The values in this table come from LDA calculations in SIESTA and cover the band gap, effective hole mass and effective electron mass of 10 crystals of space group R-3m that contain nitrogen. The mean atomic mass in the table follows from the formula and is not a calculated result.

| crystal | band gap (eV) | hole mass (mₑ) | mean atomic mass (u) | electron mass (mₑ) |
|---|---|---|---|---|
| NaNbN2 | 1.0 | 0.3 | 36.0 | 0.6 |
| ZrNCl | 1.7 | 0.8 | 46.9 | 0.9 |
| SrCN2 | 3.1 | 0.8 | 31.9 | 0.6 |
| NaTaN2 | 1.2 | 0.3 | 58.0 | 0.6 |
| ZnSiN2 | 2.5 | 0.7 | 30.4 | 0.4 |
| HfIN | 0.7 | 0.5 | 106.5 | 1.0 |
| InAlN2 | 1.8 | 0.7 | 42.5 | 0.3 |
| NaSbN2 | 1.5 | 1.7 | 43.2 | 0.2 |
| NaN3 | 3.6 | 2.0 | 16.3 | 1.4 |
| YAlN2 | 0.5 | 0.5 | 36.0 | 0.3 |

The largest band gap belongs to NaN3 (3.6 eV), the smallest to YAlN2 (0.5 eV). Ranking the crystals by effective hole mass and by band gap gives broadly similar orders, with a larger effective hole mass usually meaning a larger band gap. NaSbN2 departs from this tendency: its effective hole mass is larger than that of ZnSiN2 (1.7 mₑ against 0.7 mₑ), yet its band gap is smaller (1.5 eV against 2.5 eV). Measured band gaps are usually larger than those from LDA.